For 13 crystals that contain boron, the shear modulus and minimum optical phonon frequency were calculated in MACE with MACE-MPA-0, and the table collects the results.

\begin{tabular}{lrrr}
\hline
crystal & structure & shear modulus (GPa) & min. optical phonon at Γ (cm⁻¹) \\
\hline
VCrB4 & Pmma & 203.21 & 122.7 \\
FeCoB2 & Amm2 & 150.62 & 221.1 \\
TaAlB4 & Pmmm & 144.55 & 161.1 \\
Nb2BO & R-3m & 82.08 & 129.0 \\
Fe2CuPtB4 & Pm & 65.34 & 94.6 \\
CoPdB & Ima2 & 53.98 & 57.5 \\
Ga2BP3 & P3m1 & 42.97 & 74.3 \\
AlBAsN & Pmc2\_1 & 37.02 & 105.2 \\
SrLi8CdB4O12 & P2/m & 30.90 & 56.5 \\
AlGa2BSb4 & Cm & 24.91 & 49.8 \\
GaInBSb3 & Cm & 20.67 & 31.0 \\
InB3O6 & C2 & 17.49 & 123.0 \\
InB4Sb4As & R3m & 14.55 & 25.3 \\
\hline
\end{tabular}

The lowest minimum optical phonon frequency in the table belonged to InB4Sb4As (25.3 cm⁻¹), the highest to FeCoB2 (221.1 cm⁻¹). Crystals with a higher shear modulus mostly had a higher minimum optical phonon frequency as well. CoPdB and InB3O6 went against this. CoPdB had the higher shear modulus, 53.98 GPa against 17.49 GPa, but its minimum optical phonon frequency, 57.5 cm⁻¹, was lower than the 123.0 cm⁻¹ of InB3O6.